**Crystals of two elements: calculated maximum zone-centre phonon frequency without LO shift and density of states near the Fermi level**

The following table summarizes the maximum zone-centre phonon frequency without LO shift and density of states near the Fermi level calculated for 11 crystals of two elements, where every calculation used TPSS in VASP 6.6.1.

| crystal | structure | max. phonon at Γ, no LO shift (cm⁻¹) | DOS within 0.2 eV of the Fermi level (states/eV per atom) |
|---|---|---|---|
| LaSn3 | Cu3Au type | 146.91 | 0.59 |
| BaSb2 | P6/mmm | 98.07 | 0.56 |
| TiSi | Cmmm | 371.66 | 0.54 |
| NiGe | CsCl type | 160.04 | 0.50 |
| PdTe2 | CdI2 type | 177.82 | 0.49 |
| NbN | rock salt | 423.81 | 0.48 |
| TiN | rock salt | 542.23 | 0.42 |
| Hg2Sn | antifluorite | 83.74 | 0.38 |
| HfN | rock salt | 507.94 | 0.31 |
| HfGe | rock salt | 230.06 | 0.26 |
| LaBi | rock salt | 106.95 | 0.15 |

Within this table, the maximum zone-centre phonon frequency without LO shift and the density of states near the Fermi level show no clear relation to each other. Of all entries, LaSn3 shows the highest density of states near the Fermi level, 0.59 states/eV per atom, and LaBi the lowest, 0.15 states/eV per atom.